The table below lists the electron affinity, ionisation energy and band gap of 9 films that contain antimony, which I calculated with PBEsol in GPAW. I did not relax the structures with the method used for these numbers. They were relaxed with PBE first.

```
crystal          crystal structure                    film  electron affinity (eV)  ionisation energy (eV)  band gap (eV)
CuSbSe2(010)                  Pnma                   6.1 Å                   4.067                     4.8          0.691
In3SbAsP(100)                 Imm2                   8.9 Å                   4.040                     4.6          0.604
Ga2SbP(100)                 Pmn2_1                   8.3 Å                   3.911                     5.1          1.239
AlSb(110)              zinc blende                   4.4 Å                   3.780                     5.2          1.413
GaSb(110)              zinc blende                   4.4 Å                   3.747                     4.7          0.995
In2SbP(110)                      –  8 Å, Sb at the surface                   3.727                     4.3          0.597
Ge2BiSbTe5(010)                 Cm                   6.2 Å                   3.704                     4.5          0.822
GaIn2Sb2As(010)                 Cm                   4.5 Å                   3.641                     4.9          1.213
BaCd2Sb2(10-11)              P-3m1                  11.2 Å                   3.448                     3.9          0.443
```

On the whole, the ionisation energy is higher where the band gap is larger. An exception is GaSb(110): its band gap is larger than that of CuSbSe2(010) (0.995 eV against 0.691 eV), yet its ionisation energy is lower (4.7 eV against 4.8 eV). The 3 crystals that contain gallium have a mean band gap of 1.149 eV, the others one of 0.762 eV. AlSb(110) has the largest band gap in the table, 1.413 eV, and BaCd2Sb2(10-11) has the smallest band gap, 0.443 eV.